## Minimum direct gap, electron affinity and ionisation energy: results for films with (110) faces

For 10 films with (110) faces, we calculated minimum direct gap, electron affinity and ionisation energy with PBE+D3 in GPAW. The results are in the table. Before the calculations, the structures were relaxed with PBE.

| crystal | crystal structure | film | minimum direct gap (eV) | electron affinity (eV) | ionisation energy (eV) |
|---|---|---|---|---|---|
| Ga5Sb2As3(110) | – | 10 Å, Sb at the surface | 0.6 | 4.10 | 4.48 |
| GaSb(110) | zinc blende | 13.2 Å | 0.6 | 4.09 | 4.50 |
| SnS2(110) | I-42d | 8.7 Å | 1.6 | 4.63 | 6.25 |
| InAs(110) | zinc blende | 10.9 Å | 0.6 | 4.12 | 4.76 |
| MgO(110) | rock salt | 10.5 Å | 2.1 | 2.59 | 4.66 |
| CsKTe3(110) | Cmc2_1 | 20.8 Å | 0.6 | 3.72 | 4.29 |
| CdTe(110) | zinc blende | 14.0 Å | 1.2 | 4.14 | 5.29 |
| InCuSe2(110) | I-42d | 4.2 Å | 1.3 | 3.77 | 5.07 |
| GaP(110) | zinc blende | 9.7 Å | 1.7 | 4.30 | 5.36 |
| GaAs(110) | – | 10 Å, As at the surface | 1.0 | 4.09 | 4.96 |

Crystals with a larger minimum direct gap mostly have a higher ionisation energy as well. The trend fails for MgO(110) and CdTe(110). MgO(110) has the larger minimum direct gap of the two, 2.1 eV against 1.2 eV. Still, its ionisation energy is lower, at 4.66 eV against 5.29 eV. For the 3 crystals that contain arsenic, the minimum direct gap averages 0.7 eV. The remaining crystals average 1.3 eV.